# Table of maximum zone-centre phonon frequency without LO shift, density and minimum optical phonon frequency for crystals of space group P6_3/mmc

Using UPET at the PET-OMat-S+D3(BJ) level, the maximum zone-centre phonon frequency without LO shift, density and minimum optical phonon frequency were obtained for 16 crystals of space group P6_3/mmc. They are listed below. Unlike the other columns, the mean atomic mass comes directly from the formula.

| crystal | max. phonon at Γ, no LO shift (cm⁻¹) | mean atomic mass (u) | density (g/cm³) | min. optical phonon at Γ (cm⁻¹) |
|---|---|---|---|---|
| LiNbO2 | 698.20 | 33 | 5.8 | 65 |
| KZnP | 325.62 | 45 | 3.2 | 62 |
| SrReH9 | 2144.91 | 26 | 4.8 | 62 |
| NaBeBi | 493.46 | 80 | 5.7 | 40 |
| AlS | 498.23 | 30 | 2.3 | 31 |
| MoS2 | 462.20 | 53 | 5.1 | 28 |
| CsHgSb | 125.43 | 152 | 6.3 | 26 |
| GaS | 356.71 | 51 | 3.9 | 26 |
| MoSe2 | 348.67 | 85 | 7.1 | 25 |
| CuScO2 | 737.22 | 35 | 4.6 | 24 |
| WS2 | 435.93 | 83 | 7.8 | 23 |
| WSe2 | 305.17 | 114 | 9.5 | 22 |
| GaSe | 299.74 | 74 | 5.0 | 18 |
| InSe | 221.30 | 97 | 5.4 | 18 |
| InTe | 201.57 | 121 | 5.7 | 17 |
| CaReH9 | 2112.73 | 21 | 4.5 | -36 |

There is a general tendency for the density to increase with the mean atomic mass. The tendency does not hold for GaSe and LiNbO2. Although GaSe has the higher mean atomic mass of the two (74 u, 33 u), its density of 5.0 g/cm³ is lower than the 5.8 g/cm³ of LiNbO2. Density is mass per volume, and here the volume decides it: 24.58 Å³ per atom in GaSe against 9.51 Å³ in LiNbO2. Hence GaSe is less dense despite its heavier atoms.

Any negative number among the tabulated phonon frequencies represents an imaginary frequency. Hence the structure is not stable in this arrangement.